**Outward shift of the neighbours and maximum shift of a host atom of point defects in crystals that contain platinum**

The following table gathers 17 point defects in crystals that contain platinum, together with their outward shift of the neighbours and maximum shift of a host atom as calculated at the PET-OMAD-S level in UPET 0.3.1.

<table>
<tr><th>crystal</th><th>crystal structure</th><th>defect</th><th>mean outward shift of neighbours (Å)</th><th>max. shift of a host atom (Å)</th></tr>
<tr><td>La2ZnPtGe2</td><td>P-6m2</td><td>Pt vacancy, cell of 23 atoms</td><td>−0.046</td><td>0.046</td></tr>
<tr><td>Pt7Sb</td><td>Fm-3m</td><td>Pt vacancy (next to 12 Pt), cell of 31 atoms</td><td>−0.056</td><td>0.056</td></tr>
<tr><td>PdPtW</td><td>Imm2</td><td>Pd-on-W antisite, −1.2% biaxial strain in the (001) plane, cell of 27 atoms</td><td>0.022</td><td>0.056</td></tr>
<tr><td>Sc4GaPt3</td><td>R-3m</td><td>Pt vacancy (8-fold site), cell of 31 atoms</td><td>−0.026</td><td>0.060</td></tr>
<tr><td>LiPt</td><td>WC type</td><td>Pt vacancy, cell of 35 atoms</td><td>−0.028</td><td>0.062</td></tr>
<tr><td>BaPtSi</td><td>P2_13</td><td>Si-on-Pt antisite, cell of 24 atoms</td><td>0.041</td><td>0.068</td></tr>
<tr><td>PdPtSi</td><td>half-Heusler</td><td>Si vacancy, cell of 23 atoms</td><td>−0.030</td><td>0.092</td></tr>
<tr><td>Ni3PtSi4</td><td>Amm2</td><td>Si vacancy (6-fold site), cell of 31 atoms</td><td>0.068</td><td>0.093</td></tr>
<tr><td>PtSe2</td><td>–</td><td>Se vacancy, sheet, cell of 35 atoms</td><td>−0.021</td><td>0.095</td></tr>
<tr><td>Pd3Pt3Si2Ge</td><td>P-62m</td><td>Si vacancy, cell of 26 atoms</td><td>0.063</td><td>0.147</td></tr>
<tr><td>PdPtSi2</td><td>P2_1/m</td><td>Si vacancy (site 2 of 2), cell of 31 atoms</td><td>0.000</td><td>0.148</td></tr>
<tr><td>Zr2TiPtSi4</td><td>Pm</td><td>Ti vacancy, cell of 31 atoms</td><td>−0.037</td><td>0.214</td></tr>
<tr><td>Pt2TeSe3</td><td>–</td><td>Pt-on-Te antisite, sheet, cell of 24 atoms</td><td>−0.158</td><td>0.281</td></tr>
<tr><td>Pt3Se4S2</td><td>C2/m</td><td>Pt-on-S antisite, cell of 27 atoms</td><td>−0.043</td><td>0.307</td></tr>
<tr><td>LaInPt4</td><td>I-4m2</td><td>La vacancy, +1% biaxial strain in the (001) plane, cell of 23 atoms</td><td>−0.183</td><td>0.744</td></tr>
<tr><td>La8Pt5Ir</td><td>I-4</td><td>La vacancy (next to 3 Pt), cell of 27 atoms</td><td>0.418</td><td>0.828</td></tr>
<tr><td>AuPtSn8</td><td>C222</td><td>Pt-on-Sn antisite (site 2 of 2), cell of 30 atoms</td><td>−0.119</td><td>0.840</td></tr>
</table>

- As for the maximum shift of a host atom, the two ends of the range are marked by the Pt-on-Sn antisite in AuPtSn8 with 0.840 Å and by the Pt vacancy in La2ZnPtGe2 with 0.046 Å.
- For this set of crystals, the outward shift of the neighbours neither rises nor falls in any recognisable way with the maximum shift of a host atom.
- Compare the La vacancy in La8Pt5Ir and the Pt-on-Sn antisite in AuPtSn8: their maximum shift of a host atom is almost the same (0.828 Å and 0.840 Å), but their outward shift of the neighbours clearly differs, 0.418 Å against −0.119 Å.